Data: density, formation energy and volume per atom of 16 crystals that contain zinc, each value calculated in VASP with PBEsol.

| crystal | structure | density (g/cm³) | formation energy (eV/atom) | volume per atom (Å³) |
|---|---|---|---|---|
| BaZnGeSb2 | P-6m2 | 5.287 | -0.268 | 32.59 |
| ScTaZnRe | F-43m | 12.155 | -0.160 | 16.31 |
| Cs6ZnFeCl10 | I-42m | 3.534 | -1.713 | 33.24 |
| ZnHg4Se5 | R3m | 7.584 | -0.272 | 27.65 |
| ZnWSe4 | Pnc2 | 7.479 | -0.192 | 20.91 |
| Zn2Hg2Te2SeS | P3m1 | 6.779 | -0.320 | 27.50 |
| ZnGeN2 | Pna2_1 | 6.085 | -0.340 | 11.33 |
| ZnHg3Te2Se2 | Cm | 7.490 | -0.236 | 29.94 |
| ZnCl2 | Pna2_1 | 2.975 | -1.164 | 25.35 |
| ZnGaAuO4 | R3m | 7.998 | -1.030 | 11.75 |
| ZnSnTe2 | P-3m1 | 6.855 | -0.213 | 26.60 |
| ZnGeSe3 | R3c | 5.854 | -0.210 | 21.27 |
| ZnCdSn2As4 | I-4 | 5.596 | -0.113 | 26.52 |
| ZnSn2Te3 | P-3m1 | 6.759 | -0.232 | 28.07 |
| ZnCo2Ge | Heusler | 9.378 | -0.203 | 11.33 |
| Li4ZnGeO4 | C2/m | 3.760 | -1.496 | 10.15 |

Sorting by the volume per atom does not give any clear pattern in the density. To obtain the density in g/cm³, divide the mean atomic mass in u by the volume per atom in Å³ and multiply by 1.6605.

Mean volume per atom: 17.33 Å³ for the 5 crystals that contain germanium, 24.89 Å³ for the rest. The volume per atom ranges from 10.15 Å³ for Li4ZnGeO4 to 33.24 Å³ for Cs6ZnFeCl10.